The table below has 11 point defects in crystals that contain tellurium in it. The columns are maximum shift of a host atom, outward shift of the neighbours and maximum gap near the Fermi level. None of it is measured. It all comes from PBEsol runs in VASP.

```json
[
  {"crystal": "AlInHgTe4", "crystal structure": "I-4", "defect": "Al-on-In antisite, cell of 35 atoms", "max. shift of a host atom (Å)": 0.2, "mean outward shift of neighbours (Å)": -0.16, "max. gap near the Fermi level (eV)": 1.00},
  {"crystal": "MgZn2Te3", "crystal structure": "P-4m2", "defect": "Zn vacancy (site 2 of 2), cell of 23 atoms", "max. shift of a host atom (Å)": 0.2, "mean outward shift of neighbours (Å)": -0.19, "max. gap near the Fermi level (eV)": 1.33},
  {"crystal": "Sb4Te5Se", "crystal structure": "–", "defect": "Te vacancy (site 2 of 3), sheet, cell of 19 atoms", "max. shift of a host atom (Å)": 0.2, "mean outward shift of neighbours (Å)": -0.07, "max. gap near the Fermi level (eV)": 0.25},
  {"crystal": "TlBiTeSe", "crystal structure": "R3m", "defect": "Bi vacancy, cell of 27 atoms", "max. shift of a host atom (Å)": 0.2, "mean outward shift of neighbours (Å)": 0.12, "max. gap near the Fermi level (eV)": 0.49},
  {"crystal": "BiSb3Te6", "crystal structure": "–", "defect": "Te vacancy (site 5 of 6), sheet, cell of 19 atoms", "max. shift of a host atom (Å)": 0.2, "mean outward shift of neighbours (Å)": -0.09, "max. gap near the Fermi level (eV)": 0.42},
  {"crystal": "MgPb2Te2Se", "crystal structure": "P3m1", "defect": "Se-on-Pb antisite (next to 3 Se and 3 Te), cell of 24 atoms", "max. shift of a host atom (Å)": 0.3, "mean outward shift of neighbours (Å)": 0.12, "max. gap near the Fermi level (eV)": 0.33},
  {"crystal": "Hg3Te2Br2", "crystal structure": "I2_13", "defect": "Br-on-Te antisite, cell of 28 atoms", "max. shift of a host atom (Å)": 0.5, "mean outward shift of neighbours (Å)": 0.25, "max. gap near the Fermi level (eV)": 1.39},
  {"crystal": "Zn2Hg2Te3S", "crystal structure": "Pm", "defect": "Te vacancy (site 2 of 3), cell of 31 atoms", "max. shift of a host atom (Å)": 0.9, "mean outward shift of neighbours (Å)": -0.48, "max. gap near the Fermi level (eV)": 0.44},
  {"crystal": "MgZn5Te6", "crystal structure": "Cm", "defect": "Te vacancy (site 4 of 6), cell of 23 atoms", "max. shift of a host atom (Å)": 0.9, "mean outward shift of neighbours (Å)": -0.08, "max. gap near the Fermi level (eV)": 1.32},
  {"crystal": "MgZn2Cd3Te6", "crystal structure": "P3m1", "defect": "Te vacancy (site 6 of 6), cell of 35 atoms", "max. shift of a host atom (Å)": 1.0, "mean outward shift of neighbours (Å)": -0.50, "max. gap near the Fermi level (eV)": 0.70},
  {"crystal": "ZnTe", "crystal structure": "P6_222", "defect": "Te vacancy, cell of 23 atoms", "max. shift of a host atom (Å)": 1.7, "mean outward shift of neighbours (Å)": 0.02, "max. gap near the Fermi level (eV)": 0.43}
]
```

In this set of crystals, the maximum gap near the Fermi level and the outward shift of the neighbours don't show a clear connection. The maximum gap near the Fermi level runs from 0.25 eV for the Te vacancy in Sb4Te5Se up to 1.39 eV for the Br-on-Te antisite in Hg3Te2Br2. Split the table. The 3 crystals that contain selenium have a mean maximum gap near the Fermi level of 0.36 eV. The others have 0.88 eV.